Calculations with PBEsol in Quantum ESPRESSO 7.5 supplied the Fermi velocity and density of states near the Fermi level shown here for 12 crystals of the NiAs type. Geometries come from an earlier relaxation with PBE. Unlike the other columns, the mean atomic mass comes directly from the formula, not from calculation.

| crystal | mean Fermi velocity (×10⁵ m/s) | DOS within 0.2 eV of the Fermi level (states/eV per atom) | mean atomic mass (u) |
|---|---|---|---|
| CoIr | 3.090 | 1.39 | 126 |
| PdSb | 7.673 | 0.48 | 114 |
| TaN | 4.804 | 0.26 | 97 |
| NiSb | 6.182 | 0.57 | 90 |
| RhGe | 7.505 | 0.37 | 88 |
| SiSn | 9.823 | 0.55 | 73 |
| CoAs | 4.381 | 0.69 | 67 |
| NiAs | 5.219 | 0.61 | 67 |
| CrSe | 3.432 | 0.58 | 65 |
| MnAs | 3.490 | 0.68 | 65 |
| NbN | 4.644 | 0.30 | 53 |
| AlCo | 3.344 | 0.84 | 43 |

At 9.823 ×10⁵ m/s, the Fermi velocity of SiSn is the highest listed. CoIr sits at the other end with 3.090 ×10⁵ m/s. In general, a higher density of states near the Fermi level goes with a lower Fermi velocity in this table. SiSn and TaN run against this tendency: SiSn has the higher density of states near the Fermi level of the two (0.55 states/eV per atom against 0.26 states/eV per atom), yet its Fermi velocity is higher (9.823 ×10⁵ m/s against 4.804 ×10⁵ m/s). The comparison of NiSb with NbN runs against the tendency too: density of states near the Fermi level is 0.57 states/eV per atom for NiSb and 0.30 states/eV per atom for NbN, so NiSb has the higher density of states near the Fermi level, but Fermi velocity is 6.182 ×10⁵ m/s for NiSb and 4.644 ×10⁵ m/s for NbN, which makes it higher for NiSb. Splitting the table, the 3 crystals that contain cobalt average 3.605 ×10⁵ m/s in Fermi velocity, while the others average 5.864 ×10⁵ m/s. Similar density of states near the Fermi level need not mean similar Fermi velocity: NiSb (0.57 states/eV per atom, 6.182 ×10⁵ m/s) and CrSe (0.58 states/eV per atom, 3.432 ×10⁵ m/s) show this.